For 10 point defects in crystals that contain gallium, the maximum gap near the Fermi level and maximum shift of a host atom were calculated with PBE using Quantum ESPRESSO, and the results are collected below.

| crystal | crystal structure | defect | max. gap near the Fermi level (eV) | max. shift of a host atom (Å) |
|---|---|---|---|---|
| Sc2AlGaO6 | R3 | Sc-on-Ga antisite, cell of 40 atoms | 4.393 | 0.09 |
| AlGaO3 | C2/m | O vacancy (4-fold site), cell of 29 atoms | 3.025 | 0.76 |
| ScAlGa2O6 | Cm | O vacancy (next to 1 Ga), cell of 29 atoms | 2.226 | 0.48 |
| GaP | zinc blende | Ga interstitial, cell of 33 atoms | 0.773 | 0.11 |
| GaInCu2O4 | P-3m1 | Cu vacancy, cell of 31 atoms | 0.737 | 0.09 |
| GaInAsP | R3m | P vacancy, cell of 27 atoms | 0.697 | 0.41 |
| YScGaN3 | P3m1 | Y-on-Ga antisite, cell of 24 atoms | 0.509 | 0.10 |
| AlGa5P6 | P3m1 | Ga-on-P antisite (site 2 of 6), cell of 36 atoms | 0.491 | 0.11 |
| AlGa3In2N6 | Cm | Al interstitial, cell of 37 atoms | 0.461 | 1.03 |
| AlGaCu2O4 | P2/m | O interstitial, cell of 33 atoms | 0.452 | 0.31 |

Sorting the crystals by maximum shift of a host atom does not bring any clear order into the maximum gap near the Fermi level.